# Computed minimum direct gaps of crystals that contain aluminium

We calculated the minimum direct gaps of 9 crystals that contain aluminium with PBE0@PBE in GPAW 26.7.0. The table gives the values. The calculations started from crystal structures that had been relaxed with PBEsol. The mean atomic mass was taken from the chemical formula and was not calculated.

| crystal | structure | minimum direct gap (eV) | mean atomic mass (u) |
|---|---|---|---|
| TaNbAl2O8 | Cm | 6.66 | 38 |
| MgAl4PbO8 | F-43m | 4.73 | 33 |
| TaAlO4 | Cmmm | 4.49 | 45 |
| Al2InN3 | I-4m2 | 3.58 | 35 |
| Al4GaInP6 | P3m1 | 3.01 | 40 |
| Al2GaAs3 | Imm2 | 2.82 | 58 |
| YAlIn2N4 | Pm | 2.62 | 50 |
| AlIn2AsP2 | I-4m2 | 2.23 | 66 |
| Al4SbAsP2 | Pmm2 | 1.97 | 46 |

- TaNbAl2O8 gave the largest minimum direct gap of all the crystals listed (6.66 eV), and Al4SbAsP2 gave the smallest minimum direct gap (1.97 eV).
- The minimum direct gap and the mean atomic mass mostly ran in opposite directions: crystals with a larger minimum direct gap generally showed a lower mean atomic mass.
- Against this tendency, Al2GaAs3 had a larger minimum direct gap than Al4SbAsP2 (2.82 eV against 1.97 eV) but a mean atomic mass that was higher (58 u against 46 u).
- A mean minimum direct gap of 5.29 eV was found for the 3 crystals that contain oxygen, and one of 2.71 eV for all others.

We did not determine whether every crystal in the list can be made. Some of them exist only on paper, and calculations of this kind do not decide the question.